## Table of mean nearest-neighbour distance, formation energy and bulk modulus: crystals that contain gold

The table lists the mean nearest-neighbour distance, formation energy and bulk modulus of 6 crystals that contain gold, calculated with PET-MAD-S 1.6 in UPET.

| crystal | mean nearest-neighbour distance (Å) | formation energy (eV/atom) | bulk modulus (GPa) |
|---|---|---|---|
| Ag3Au (P4/mmm) | 2.9091 | -0.031 | 93.0 |
| In3Au7Sn2Bi3 (P3m1) | 2.8548 | -0.038 | 64.2 |
| Ag3Au2Pd3 (P4mm) | 2.8234 | -0.073 | 121.4 |
| Cu9Au2Pt (P-3m1) | 2.6103 | -0.077 | 137.6 |
| Mg4AgAu3 (Im-3m) | 2.8392 | -0.518 | 77.5 |
| La3Au4Sn4 (Immm) | 2.9270 | -0.787 | 71.6 |

Cu9Au2Pt has the highest bulk modulus in the table, 137.6 GPa, and In3Au7Sn2Bi3 the lowest, 64.2 GPa. Broadly, bulk modulus and mean nearest-neighbour distance run opposite, so a higher bulk modulus usually means a smaller mean nearest-neighbour distance. The trend fails for Ag3Au against In3Au7Sn2Bi3. With the higher bulk modulus (93.0 GPa against 64.2 GPa), Ag3Au has the larger mean nearest-neighbour distance (2.9091 Å against 2.8548 Å).